### Crystals that contain nitrogen: band gap and minimum optical phonon frequency

VASP calculations with PBEsol give the band gap and minimum optical phonon frequency of the 11 crystals that contain nitrogen listed here.

| crystal | structure | band gap (eV) | min. optical phonon at Γ (cm⁻¹) |
|---|---|---|---|
| Ti2VCN2 | I4/mmm | 0.00 | 227 |
| MoN | P6_3/mmc | 0.00 | 115 |
| GaIn3N4 | R-3m | 0.32 | 86 |
| AlSbN2 | Pmc2_1 | 0.97 | 92 |
| Al3InN4 | Pm-3m | 1.94 | 185 |
| Nb3CN2 | Amm2 | 0.00 | 177 |
| Zr2TiNbN4 | P-6m2 | 0.00 | 116 |
| Al2PN | P-4m2 | 0.00 | 210 |
| YSc2Ga3N6 | C2/m | 0.00 | -186 |
| La3YN | Pm-3m | 0.00 | 76 |
| Al2Ga2SbN3 | Pm | 0.00 | 75 |

Minimum optical phonon frequency and band gap show no clear relation in this table. Imaginary phonon frequencies appear in the table with a negative sign. Their presence indicates that this form of the structure is not stable.